Calculated density and formation energy for crystals of two elements

For 11 crystals of two elements, the density and formation energy were calculated with rVV10 using VASP 6.6.1, and the results are given below.

| crystal | structure | density (g/cm³) | formation energy (eV/atom) |
|---|---|---|---|
| ReTe2 | Pa-3 | 9.9 | 0.3000 |
| AlN | WC type | 3.7 | -0.6508 |
| HgS | P3_221 | 7.6 | -0.1876 |
| FeCo2 | P-3m1 | 8.5 | 0.0439 |
| WSe3 | Cmcm | 6.7 | 0.0677 |
| Cr3Pt | P6_3/mmc | 11.2 | 0.0253 |
| Ge2Te | Cmcm | 5.1 | 0.0036 |
| ZnS | wurtzite | 4.0 | -0.9129 |
| NbW7 | P-4m2 | 16.9 | 0.0773 |
| HfSe2 | R-3m | 7.0 | -1.2738 |
| GeS | NiAs type | 4.1 | -0.2986 |

- The formation energy and the density tend to rise together: a higher formation energy usually goes with a higher density.
- GeS and HfSe2 break the pattern. The formation energy is -0.2986 eV/atom for GeS and -1.2738 eV/atom for HfSe2, yet the density of GeS, 4.1 g/cm³, is lower than the 7.0 g/cm³ of HfSe2.
- Taking the 3 crystals that contain sulfur separately, their mean density is 5.2 g/cm³, compared with 8.6 g/cm³ for the remaining crystals.